What follows is a table of 10 crystals of space group R3m. The formation energies in it were calculated at the PBE level with VASP 6.6.1. The mean atomic mass column needs no calculation at all, since the formula fixes it.

```
crystal      mean atomic mass (u)  formation energy (eV/atom)
BaZrO2                         65                      -2.285
HfTa2Nb2N5                     80                      -1.095
Li4Ga3InSe8                    61                      -0.814
GaIn4As5                       90                      -0.245
Ba3Sr2Al9                      59                      -0.227
Dy2Al5Fe12                     59                      -0.215
ZnSnAs2                        83                      -0.155
TiPbSb2                       125                       0.132
NbGe2B                         62                       0.151
Si3Ge2Sn2C3                    50                       0.474
```

The highest formation energy in the table belongs to Si3Ge2Sn2C3 (0.474 eV/atom). The lowest belongs to BaZrO2 (-2.285 eV/atom). If you compare the mean atomic mass column with the formation energy column, there is no clear pattern between them in this set.